PBEsol calculations in VASP 6.6.1 give the maximum atomic spin moment and gap between filled and empty levels shown below for 20 point defects in crystals that contain bromine.

| crystal | crystal structure | defect | max. spin moment of an atom (μB) | gap between filled and empty levels (eV) |
|---|---|---|---|---|
| CuBr | zinc blende | Ni-doped, cell of 32 atoms | 0.732 | 0.000 |
| K6BrCl5 | C2/m | 10% S | 0.493 | 0.000 |
| CsBr | CsCl type | Se-doped, cell of 32 atoms | 0.470 | 0.000 |
| Cs2PdBr4 | P4/mmm | Se-doped, cell of 28 atoms | 0.452 | 0.088 |
| Li2BrCl | Imma | S-doped, cell of 32 atoms | 0.435 | 0.027 |
| PbBrF | P4/nmm | Te-doped, cell of 24 atoms | 0.358 | 0.115 |
| LaBr3 | P6_3/m | 16.7% O | 0.347 | 0.107 |
| Cs2PtIBr3 | Amm2 | S-doped, cell of 28 atoms | 0.335 | 0.146 |
| YCd2BiBr2O4 | Pm | 12.5% S | 0.327 | 0.209 |
| Sb2S2IBr | – | 16.7% Se, sheet | 0.215 | 0.093 |
| Cs3ZnBr5 | I4/mcm | Al-doped, cell of 36 atoms | 0.212 | 0.235 |
| Na6BrCl5 | C2/m | Na vacancy (next to 1 Br and 5 Cl), cell of 35 atoms | 0.200 | 0.000 |
| CsAgBr2 | Cmcm | Te-doped, cell of 32 atoms | 0.195 | 0.000 |
| BiBrO | – | Pb-doped, sheet, cell of 24 atoms | 0.193 | 0.025 |
| K4Br2O | I4/mmm | K vacancy (14-fold site), cell of 34 atoms | 0.180 | 0.000 |
| Cs3Rb3IBr2Cl3 | Cmm2 | Cs vacancy (next to 2 Br, 4 Cl, 4 Cs, 2 I and 2 Rb), cell of 35 atoms | 0.121 | 0.000 |
| CsBrF4 | Immm | Cs vacancy, cell of 23 atoms | 0.117 | 0.000 |
| RbBr | rock salt | Br vacancy, cell of 31 atoms | 0.010 | 0.025 |
| Cs2IBr | I4/mmm | Br vacancy, −0.8% biaxial strain in the (001) plane, cell of 31 atoms | 0.008 | 0.171 |
| K4Br3Cl | Im-3m | Br vacancy, cell of 31 atoms | 0.008 | 0.079 |

In this set, the maximum atomic spin moment does not follow the gap between filled and empty levels in any clear way.